Density of states near the Fermi level, formation energy, volume per atom and band gap of selected crystals that contain zinc

Below, 6 crystals that contain zinc with their density of states near the Fermi level, formation energy, volume per atom and band gap, each value calculated at the r2SCAN+rVV10 level in VASP.

| crystal | structure | DOS within 0.2 eV of the Fermi level (states/eV per atom) | formation energy (eV/atom) | volume per atom (Å³) | band gap (eV) |
|---|---|---|---|---|---|
| LaZn | CsCl type | 0.992 | −0.326 | 26.028 | 0.00 |
| CaZnGeBi2 | P-6m2 | 0.388 | −0.132 | 30.154 | 0.00 |
| CaZnGeSb2 | P-6m2 | 0.301 | −0.286 | 28.464 | 0.00 |
| ZnSnN2 | P-6m2 | 0.231 | 0.644 | 14.603 | 0.00 |
| MgZn2CdO4 | P4mm | 0.055 | −1.459 | 12.380 | 0.00 |
| CaZnGeAs2 | P-6m2 | 0.042 | −0.480 | 24.883 | 0.00 |

Volume per atom ranges from 12.380 Å³ for MgZn2CdO4 to 30.154 Å³ for CaZnGeBi2. As a rule, density of states near the Fermi level and volume per atom go up together here: a higher density of states near the Fermi level mostly comes with a larger volume per atom. The tendency breaks for LaZn and CaZnGeBi2. Although the density of states near the Fermi level of LaZn (0.992 states/eV per atom) is higher than that of CaZnGeBi2 (0.388 states/eV per atom), the volume per atom of LaZn (26.028 Å³) is smaller than that of CaZnGeBi2 (30.154 Å³). The substitution series CaZnGeAs2 24.883 Å³, CaZnGeSb2 28.464 Å³, CaZnGeBi2 30.154 Å³ shows volume per atom rising with every step down the group. Splitting the table, the 3 crystals that contain calcium average 27.834 Å³ in volume per atom, against 17.670 Å³ for all others.